## Minimum direct gap and effective electron mass across crystals of four elements

For 15 crystals of four elements I calculated the minimum direct gap and effective electron mass with PBE, using VASP, and collected the results below. No calculation is behind the mean atomic mass. It is read off the formula.

| crystal | minimum direct gap (eV) | mean atomic mass (u) | electron mass (mₑ) |
|---|---|---|---|
| KNaH2S2 (Pccm) | 2.99 | 21 | 0.43 |
| Si2SnCO8 (P3) | 2.67 | 26 | 0.82 |
| Sc2Al3GaN6 (C2/m) | 1.77 | 27 | 0.45 |
| Al2Ga2InN5 (Cm) | 1.56 | 38 | 0.19 |
| ScAl2BiO6 (R32) | 2.50 | 40 | 0.50 |
| TiAl2PbO6 (R32) | 1.24 | 41 | 1.63 |
| ZrAl2PbO6 (P-3m1) | 1.33 | 45 | 1.47 |
| LaAl2BiO6 (I-42m) | 2.58 | 50 | 0.31 |
| Mg4TeSe2S (Pm) | 1.83 | 52 | 0.21 |
| La2ScInO6 (P4/mmm) | 2.65 | 53 | 1.13 |
| Sr2ZrPbO6 (P4mm) | 1.08 | 57 | 0.23 |
| Ba3Zr2HfO9 (P4/mmm) | 3.43 | 61 | 0.51 |
| K2Zn3P2I2 (Ima2) | 2.48 | 66 | 0.25 |
| Ba2SrHf3O9 (Cmmm) | 3.87 | 69 | 0.49 |
| HfTiPb2O6 (R3m) | 2.77 | 74 | 1.36 |

There is no clear trend linking mean atomic mass to minimum direct gap among these crystals. For the 3 crystals that contain hafnium, the minimum direct gap averages 3.36 eV. The others average 2.06 eV.